Crystals of three elements, calculated Poisson's ratio and formation energy

For 13 crystals of three elements, the Poisson's ratio and formation energy were calculated with PBE, using CP2K. The values are given in the table below.

```
crystal                    Poisson's ratio  formation energy (eV/atom)
ZnGeN2 (R-3m)                       0.3187                       0.251
BaTaO3 (cubic perovskite)           0.2699                      -2.924
ScCuTe2 (R-3m)                      0.3691                      -0.655
Al2PN (P3m1)                        0.2694                      -0.710
GaInN2 (P3m1)                       0.2864                      -0.131
CoRuSi2 (P4/mmm)                    0.3489                      -0.418
YPd2Si2 (I4/mmm)                    0.3209                      -0.927
ScInN2 (P-4m2)                      0.3464                      -0.796
GePb2C (P3m1)                       0.3209                       1.013
Ge2PbSe3 (P-3m1)                    0.2149                      -0.333
TiMoN2 (Imm2)                       0.2031                      -1.092
Ta2CS (R-3m)                        0.2966                      -0.750
Cd2TeSe (P-4m2)                     0.3472                      -0.532
```

In this set of crystals, the Poisson's ratio shows no clear dependence on the formation energy.